The following table gives the elastic constant C44, Poisson's ratio and maximum zone-centre phonon frequency without LO shift for 19 crystals of space group P4/mmm that contain oxygen. These values come from PET-OMat-S calculations carried out in UPET.

| crystal | C44 (GPa) | Poisson's ratio | max. phonon at Γ, no LO shift (cm⁻¹) |
|---|---|---|---|
| LaAl2BiO6 | 143.18 | 0.24 | 676.22 |
| BaHfAl2O6 | 131.59 | 0.25 | 857.87 |
| Sr2MnCrO6 | 105.26 | 0.25 | 523.68 |
| Ce2AlFeO6 | 86.60 | 0.18 | 690.69 |
| BaFe2PbO6 | 86.12 | 0.26 | 473.97 |
| K2IrMoO6 | 82.32 | 0.25 | 731.78 |
| K2ZrWO6 | 74.56 | 0.23 | 778.46 |
| W2MoO9 | 73.82 | 0.24 | 945.44 |
| CsYV2O6 | 67.89 | 0.29 | 765.60 |
| TiNbPb2O6 | 64.26 | 0.31 | 588.60 |
| TaFePb2O6 | 64.25 | 0.29 | 703.10 |
| K3Bi2SbO9 | 54.64 | 0.16 | 600.43 |
| CdCoO2 | 52.46 | 0.34 | 452.81 |
| SrLuFe2O5 | 48.13 | 0.29 | 589.68 |
| CsYZr2O6 | 45.75 | 0.30 | 775.31 |
| BaZrFe2O6 | 31.25 | 0.34 | 772.91 |
| SrTaSeO2 | 11.07 | 0.33 | 452.13 |
| La2VCuO6 | 4.49 | 0.42 | 621.83 |
| BaHfTi2O6 | 3.44 | 0.42 | 819.53 |

Of the crystals in the table, LaAl2BiO6 has the highest elastic constant C44 (143.18 GPa) and BaHfTi2O6 the lowest elastic constant C44 (3.44 GPa). Crystals with a higher elastic constant C44 tend to have a lower Poisson's ratio. BaFe2PbO6 departs from this trend. Its elastic constant C44 is higher than that of K3Bi2SbO9 (86.12 GPa against 54.64 GPa), yet its Poisson's ratio is higher (0.26 against 0.16). A further exception involves BaHfAl2O6 and K2ZrWO6: BaHfAl2O6 has the higher elastic constant C44 (131.59 GPa against 74.56 GPa for K2ZrWO6), while its Poisson's ratio (0.25) is higher than that of K2ZrWO6 (0.23). Crystals that contain aluminium, 3 in number, have a mean elastic constant C44 of 120.46 GPa, whereas the others have one of 54.36 GPa.